For 8 platinum-doped crystals, the table lists density of states near the Fermi level and distance to the site's neighbours. These are calculated values, obtained with PBE in VASP 6.6.1.

| crystal | crystal structure | defect | DOS within 0.4 eV of the Fermi level (states/eV per atom) | mean distance to neighbours (Å) |
|---|---|---|---|---|
| ZnPd | P4/mmm | Pt-doped, cell of 32 atoms | 0.246 | 2.7520 |
| NiPdSi | P-62m | Pt-doped, cell of 27 atoms | 0.255 | 2.4163 |
| Al2NiCu | P4/mmm | Pt-doped, cell of 32 atoms | 0.263 | 2.7679 |
| Al4CuRh | I422 | Pt-doped, cell of 24 atoms | 0.413 | 2.6056 |
| TiAl4Cu | I-4m2 | Pt-doped, cell of 24 atoms | 0.427 | 2.7931 |
| AlNi | CsCl type | Pt-doped, cell of 32 atoms | 0.432 | 2.5832 |
| HfPd2 | I4/mmm | Pt-doped, cell of 27 atoms | 0.538 | 2.8504 |
| Ni | fcc | Pt-doped, cell of 27 atoms | 1.528 | 2.5405 |

There is no obvious link between the density of states near the Fermi level and the distance to the site's neighbours here. If you take the 4 crystals that contain nickel, their mean distance to the site's neighbours comes to 2.5770 Å, against 2.7503 Å for the remainder. Pt-doped HfPd2 has the largest distance to the site's neighbours in the table, at 2.8504 Å, and Pt-doped NiPdSi the smallest, at 2.4163 Å.